This table holds the formation energy and band gap that I calculated for 8 crystals that contain selenium. The calculations were done with r2SCAN in GPAW. Unlike the other values, the mean atomic mass follows from the formula alone.

| crystal | structure | formation energy (eV/atom) | mean atomic mass (u) | band gap (eV) |
|---|---|---|---|---|
| Zr3HfSe8 | C2/m | -1.4960 | 90.3 | 0.57 |
| LaTa2AlSe8 | C2 | -1.0174 | 96.6 | 0.47 |
| Mg2Cd3Hg3Se8 | P222 | -0.7490 | 101.2 | 0.88 |
| Mg3SiSe | P3m1 | -0.4281 | 36.0 | 0.25 |
| CdCu2SnTeSe3 | Ama2 | -0.3935 | 90.3 | 0.00 |
| AlCuMo2Se8 | P2 | -0.3397 | 76.2 | 0.00 |
| VAg3Se4 | I-43m | -0.2549 | 86.3 | 0.18 |
| PtPbTeSe | P4/mmm | -0.1644 | 152.2 | 0.00 |

Sorting by formation energy shows a tendency: the crystals with a higher formation energy mostly have a smaller band gap. An exception is VAg3Se4: its formation energy (-0.2549 eV/atom) is higher than that of CdCu2SnTeSe3 (-0.3935 eV/atom), yet its band gap (0.18 eV) is larger than that of CdCu2SnTeSe3 (0.00 eV).